# Computed change in volume per atom, distance to the site's neighbours and maximum gap near the Fermi level for aluminium-doped crystals

Calculated change in volume per atom, distance to the site's neighbours and maximum gap near the Fermi level (method PBE, code unnamed) are tabulated for 16 aluminium-doped crystals.

| crystal | crystal structure | defect | change in volume (%) | mean distance to neighbours (Å) | max. gap near the Fermi level (eV) |
|---|---|---|---|---|---|
| Si4Ge5Sn | I-4m2 | Al-doped, cell of 30 atoms | 0.7 | 2.49 | 0.223 |
| Si7Ge8Sn | Cm | Al-doped, cell of 32 atoms | 0.6 | 2.48 | 0.276 |
| Cd2SnO4 | Pbam | Al-doped, cell of 28 atoms | −1.8 | 2.07 | 0.340 |
| Zn2SiGeAs4 | I-4 | Al-doped, cell of 32 atoms | 0.5 | 2.46 | 0.432 |
| Pb5Se3S2 | C2/m | Al-doped, cell of 30 atoms | −1.1 | 2.67 | 0.593 |
| Sc3InN4 | C2/m | Al-doped, cell of 48 atoms | −1.5 | 2.18 | 0.782 |
| ZnTe | zinc blende | Al-doped, cell of 32 atoms | 1.4 | 2.70 | 1.012 |
| SnS2 | Fd-3m | Al-doped, cell of 24 atoms | −2.5 | 2.46 | 1.014 |
| ZrNiF6 | Fm-3m | Al-doped, cell of 32 atoms | −4.3 | 1.85 | 1.264 |
| Si4SnC5 | R3m | Al-doped, cell of 40 atoms | 0.4 | 2.00 | 1.341 |
| Mg3TeS2 | P3m1 | Al-doped, cell of 24 atoms | −0.4 | 2.57 | 1.457 |
| Ga2HgS4 | I-4 | Al-doped, cell of 35 atoms | −0.3 | 2.31 | 1.587 |
| MgZnO2 | P3m1 | Al-doped, cell of 36 atoms | 0.1 | 1.82 | 1.798 |
| SiC | P6_3mc | Al-doped, cell of 48 atoms | 0.7 | 1.99 | 1.865 |
| ZnF2 | rutile | Al-doped, cell of 48 atoms | 0.3 | 1.85 | 3.398 |
| BeF2 | P3_121 | Al-doped, cell of 27 atoms | 6.3 | 1.84 | 5.314 |

Sorting by maximum gap near the Fermi level leaves the change in volume per atom without a recognizable pattern. Al-doped BeF2 has the largest change in volume per atom in the table (6.3 %), and Al-doped ZrNiF6 has the smallest change in volume per atom (−4.3 %).